### Effective electron mass and mean nearest-neighbour distance in crystals of space group I-42m

Here are 12 crystals of space group I-42m, each with its effective electron mass and mean nearest-neighbour distance. None of these numbers is measured. They come from PBE calculations that I ran in VASP 6.6.1.

```
crystal    electron mass (mₑ)  mean nearest-neighbour distance (Å)
Si7Ge                    0.33                                2.373
HfCu4S4                  0.34                                2.353
Ag3PS4                   0.20                                2.265
KLaSn2O6                 0.31                                2.193
Hf2InAgO6                0.29                                2.155
CaLi2PbO4                0.57                                2.066
ZrHf3O8                  0.88                                2.064
ZrHf2SnO8                0.86                                2.045
LuYGa2O6                 0.99                                2.026
Zr2HfTiO8                2.94                                1.990
TiAl2PbO6                1.53                                1.987
YScAl2O6                 1.11                                1.953
```

The mean nearest-neighbour distance and the effective electron mass largely move against each other: the larger the one, the smaller the other, as a rule. The tendency does not hold for HfCu4S4 compared with Hf2InAgO6. Although the mean nearest-neighbour distance of HfCu4S4 is larger (2.353 Å against 2.155 Å), its effective electron mass, 0.34 mₑ, is larger than the 0.29 mₑ of Hf2InAgO6.